Calculated density and mean nearest-neighbour distance of crystals of space group P3m1

The table below gives the density and mean nearest-neighbour distance of 10 crystals of space group P3m1, as calculated with rSCAN in VASP 6.6.1. The mean atomic mass is listed for reference. It follows from the formula and is not a result of the calculations.

```
crystal      mean atomic mass (u)  density (g/cm³)  mean nearest-neighbour distance (Å)
CuAuSnBi                   147.05           10.949                                 2.71
La2Au2GeSn                 143.85            9.475                                 2.87
GaIn2As3                    87.35            5.453                                 2.55
Ga2SbAs3                    81.00            5.042                                 2.50
GaIn2P3                     65.38            4.556                                 2.45
Ta2Nb3VN6                   64.63           10.261                                 2.19
GaIn2N3                     56.90            6.657                                 2.05
Co2Ni6Si3Ge                 52.24            8.048                                 2.31
Al2GaN3                     27.62            4.281                                 1.89
Si3C                        24.07            2.727                                 2.02
```

The mean nearest-neighbour distance is largest for La2Au2GeSn (2.87 Å) and smallest for Al2GaN3 (1.89 Å). The mean nearest-neighbour distance and the mean atomic mass broadly rise together: the crystals with a larger mean nearest-neighbour distance mostly have a higher mean atomic mass.

Against this tendency, La2Au2GeSn has a larger mean nearest-neighbour distance than CuAuSnBi (2.87 Å against 2.71 Å) and still a lower mean atomic mass (143.85 u against 147.05 u). When one element is exchanged for heavier members of the same group, as in GaIn2N3 2.05 Å, GaIn2P3 2.45 Å, GaIn2As3 2.55 Å, the mean nearest-neighbour distance rises at each step.